For 10 crystals with the rock-salt structure, the band gaps given below were calculated with G0W0@LDA in ABINIT. The crystal structures had been relaxed beforehand with PBEsol. Unlike the other columns, the mean atomic mass comes from the formula, not from the calculations.

```
crystal  mean atomic mass (u)  band gap (eV)
AgBr                    93.89           1.86
BN                      12.41           1.90
AgCl                    71.66           2.38
BaO                     76.66           3.38
LiH                      3.97           4.62
NaI                     74.95           5.67
RbI                    106.18           5.98
LiI                     66.92           6.11
NaBr                    51.45           6.55
KBr                     59.50           7.03
```

At the top of the band gap scale stands KBr with 7.03 eV, at the bottom AgBr with 1.86 eV. Between the band gap and the mean atomic mass of these crystals there is no clear connection.